Computed maximum atomic spin moments of crystals of space group Pm

For 11 crystals of space group Pm, the maximum atomic spin moments were calculated with r2SCAN in the unnamed plane-wave code. The results are given below. The mean atomic mass is not a calculated result but follows directly from the formula.

\begin{tabular}{lrr}
\hline
crystal & mean atomic mass (u) & max. spin moment of an atom (μB) \\
\hline
HfTi2TaO8 & 48.6 & 0.36 \\
HfV3O8 & 38.3 & 0.78 \\
HfTi2RuO8 & 41.9 & 1.10 \\
Co2Ni2SiGe & 56.0 & 1.32 \\
Al8FeRuOs2 & 62.8 & 1.66 \\
In4Co3Ni3AgPd & 85.5 & 1.98 \\
CoNiCu4Ag2 & 73.4 & 2.12 \\
Li4Mn3FeAs4O16 & 28.7 & 4.20 \\
Gd3YSc4O12 & 46.6 & 6.92 \\
GdY3Ga4O12 & 44.7 & 6.92 \\
GdY3Ti4O12 & 40.4 & 6.94 \\
\hline
\end{tabular}

Knowing the maximum atomic spin moment of a crystal here says little about its mean atomic mass. The maximum atomic spin moment ranges from 0.36 μB for HfTi2TaO8 to 6.94 μB for GdY3Ti4O12.